### Point defects in crystals that contain oxygen: distance to the site's neighbours, substitution energy, change in volume per atom and maximum gap near the Fermi level

For this table we took 6 point defects in crystals that contain oxygen and ran LDA calculations in CP2K to get their distance to the site's neighbours, substitution energy, change in volume per atom and maximum gap near the Fermi level.

```
crystal,crystal structure,defect,mean distance to neighbours (Å),substitution energy (eV),change in volume (%),max. gap near the Fermi level (eV)
Zr2SiGeO8,P-4m2,"Al-doped, cell of 24 atoms",1.721,3.77,-5.143,4.59
TiO2,P4_2/mnm,"In-doped, +1.2% biaxial strain in the (001) plane, cell of 24 atoms",2.124,6.63,2.096,1.88
CdH2O2,P-3m1,"In-doped, +1% biaxial strain in the (0001) plane, cell of 30 atoms",2.217,-0.30,1.290,1.01
PbO,P6_3mc,"Bi-doped, cell of 32 atoms",2.220,1.20,-0.321,1.09
MgZn3O4,P3m1,"La-doped, cell of 32 atoms",2.226,0.39,4.970,0.92
ZrO2,P4_2/nmc,"Y-doped, cell of 24 atoms",2.254,2.27,1.884,4.06
```

Of all the crystals, In-doped TiO2 had the highest substitution energy, 6.63 eV, and In-doped CdH2O2 had the lowest substitution energy, −0.30 eV. When we lined up maximum gap near the Fermi level against substitution energy, the crystals with a larger maximum gap near the Fermi level mostly had a higher substitution energy too, though not in every case. An exception we marked was Al-doped Zr2SiGeO8. Its maximum gap near the Fermi level of 4.59 eV was larger than the 1.88 eV of In-doped TiO2, but its substitution energy of 3.77 eV came out lower than the 6.63 eV of In-doped TiO2.

The defect energies were for neutral defects, with atoms exchanged with the pure elements.